### Point defects in crystals that contain magnesium: change in volume per atom and distance to the site's neighbours

The table contains 10 point defects in crystals that contain magnesium together with their change in volume per atom and distance to the site's neighbours, which were calculated with MACE-MPA-0 in MACE 0.3.16.

| crystal | crystal structure | defect | change in volume (%) | mean distance to neighbours (Å) |
|---|---|---|---|---|
| MgCu | CsCl type | Au-doped, cell of 32 atoms | −0.84 | 2.724 |
| MgZn6CdO8 | Cm | 5.56% Al | −0.38 | 1.817 |
| SrMg2N2 | P4mm | 8.33% Cu | 0.05 | 2.234 |
| Mg2ZnO3 | P-6m2 | 8.33% Cu | 0.06 | 2.111 |
| MgO | rock salt | Fe-doped, cell of 54 atoms | 0.46 | 2.164 |
| Mg3P2 | Pn-3m | 6.25% Se | 0.57 | 2.766 |
| MgZn2O3 | P3m1 | 25% Fe | 1.05 | 2.030 |
| MgZnO2 | C2/m | Ga-doped, cell of 24 atoms | 1.10 | 2.080 |
| Mg2CdSe3 | Cc | I-doped, cell of 36 atoms | 1.13 | 3.016 |
| Mg2ZnCdO4 | C2/m | 25% N | 2.42 | 2.205 |

At the top end, the distance to the site's neighbours of I-doped Mg2CdSe3 was 3.016 Å. At the bottom end was MgZn6CdO8 with 5.56% Al, with a distance to the site's neighbours of 1.817 Å. No clear relation between change in volume per atom and distance to the site's neighbours could be seen in this table. The 6 crystals that contain oxygen had a mean distance to the site's neighbours of 2.068 Å, while the mean for the remaining crystals was 2.685 Å.